### Crystals of space group R3m that contain antimony: Poisson's ratio and density

We calculated the Poisson's ratio and density of 7 crystals of space group R3m that contain antimony. The method was r2SCAN, and the program was the unnamed code.

| crystal | Poisson's ratio | density (g/cm³) |
|---|---|---|
| InBSbP | 0.2357 | 5.27 |
| AlIn3Sb3As | 0.2769 | 5.28 |
| GaIn3SbP3 | 0.2755 | 4.94 |
| BiSb7 | 0.2349 | 6.77 |
| Ga3InSbP3 | 0.2498 | 4.74 |
| AlIn3Sb3P | 0.2781 | 5.13 |
| ZnAlSbSe | 0.2714 | 4.64 |

Within this set, the density does not follow the Poisson's ratio in any evident way. In Poisson's ratio, InBSbP and BiSb7 are almost the same, with 0.2357 and 0.2349. In density, they differ markedly, with 5.27 g/cm³ and 6.77 g/cm³.